The table below lists the mean nearest-neighbour distance and minimum optical phonon frequency of 13 crystals of space group I4/mmm, all calculated with PET-MAD-S 1.6 in UPET.

| crystal | mean nearest-neighbour distance (Å) | min. optical phonon at Γ (cm⁻¹) |
|---|---|---|
| Pb5Te4S | 3.141 | -103 |
| Sn5Te4S | 3.062 | -126 |
| KLi2BN2 | 1.856 | 123 |
| Pb5Te3S2 | 3.029 | -84 |
| Li3AuBr4 | 2.714 | -44 |
| Hf5C2N3 | 2.265 | 80 |
| Nb2W3 | 2.773 | 94 |
| Ge5Te4S | 2.865 | -154 |
| Al3W | 2.685 | 187 |
| ZrSi3 | 2.667 | 66 |
| Zr3Nb2C5 | 2.266 | 115 |
| Zn2SnTe3 | 2.874 | -68 |
| LaAu2Si2 | 2.635 | 49 |

In most rows, the mean nearest-neighbour distance is smaller when the minimum optical phonon frequency is higher. This is a tendency rather than a strict rule. Compare Al3W and Hf5C2N3. Al3W has the higher minimum optical phonon frequency, 187 cm⁻¹ against 80 cm⁻¹. But its mean nearest-neighbour distance, 2.685 Å, is larger than the 2.265 Å of Hf5C2N3. The mean minimum optical phonon frequency is -107 cm⁻¹ for the 5 crystals that contain tellurium and 84 cm⁻¹ for those that do not. If we sort by minimum optical phonon frequency, Al3W comes out on top with 187 cm⁻¹ and Ge5Te4S ends up last with -154 cm⁻¹.

Before going on, check the phonon frequencies for negative values. A negative value here means the frequency is imaginary, and that in turn means the structure is not stable in this form.